## A computational survey of minimum direct gap and volume per atom in crystals of space group I4mm that contain oxygen

This table collects PBE results for the minimum direct gap and volume per atom of 13 crystals of space group I4mm that contain oxygen. I performed the calculations with SIESTA.

| crystal | minimum direct gap (eV) | volume per atom (Å³) |
|---|---|---|
| SrLaGaO4 | 3.584 | 13.78 |
| Sr3ZrHfO7 | 3.458 | 15.16 |
| SrLaAlO4 | 3.334 | 13.02 |
| SrLaInO4 | 3.328 | 15.91 |
| KLi2AuO2 | 3.216 | 14.92 |
| BaLaScO4 | 3.145 | 15.72 |
| LuMgScO4 | 3.019 | 11.63 |
| WSnO5 | 1.687 | 19.43 |
| TaSbO5 | 1.474 | 19.28 |
| HfWO5 | 1.471 | 19.48 |
| ZrWO5 | 1.286 | 19.98 |
| TaNbO5 | 1.186 | 19.25 |
| TiWO5 | 0.645 | 17.80 |

ZrWO5 shows the largest volume per atom in the table, 19.98 Å³, while LuMgScO4 shows the smallest, 11.63 Å³. Across the table, the volume per atom and the minimum direct gap broadly move in opposite directions. An exception is found for Sr3ZrHfO7 and LuMgScO4: the volume per atom of Sr3ZrHfO7 is larger (15.16 Å³ against 11.63 Å³), yet its minimum direct gap is larger (3.458 eV against 3.019 eV). WSnO5 and TiWO5 form a further counterexample. Here WSnO5 has the larger volume per atom, 19.43 Å³ compared with 17.80 Å³ for TiWO5, whereas its minimum direct gap, 1.687 eV, is larger than the 0.645 eV found for TiWO5. The series TiWO5 17.80 Å³, ZrWO5 19.98 Å³, HfWO5 19.48 Å³ shows a volume per atom that changes direction along the group. The 4 crystals that contain tungsten have a mean volume per atom of 19.17 Å³, against 15.41 Å³ for the rest.